Formation energy and density of crystals of space group Pm

The table lists the formation energy and density of 10 crystals of space group Pm, calculated with PBEsol in VASP.

| crystal | formation energy (eV/atom) | density (g/cm³) |
|---|---|---|
| VCrB7C | -0.246 | 4.356 |
| AlGaIn3As2P3 | -0.256 | 4.679 |
| Al2Ga3In3As8 | -0.277 | 5.074 |
| AlGa2AsN2 | -0.409 | 4.942 |
| Ni3Si2Ge | -0.443 | 7.130 |
| TiPd2IrSi4 | -0.553 | 8.319 |
| Ni3PtSi3Ge | -0.564 | 8.468 |
| ZrHfNi2Si4 | -0.697 | 7.445 |
| ScAlGaInN4 | -0.895 | 5.054 |
| Li4Mg2SiGeO8 | -2.471 | 3.022 |

The formation energy is highest for VCrB7C and lowest for Li4Mg2SiGeO8. In this table, the formation energy and the density show no clear relation. The mean formation energy is -1.159 eV/atom among the 3 crystals that contain germanium and -0.476 eV/atom among the others.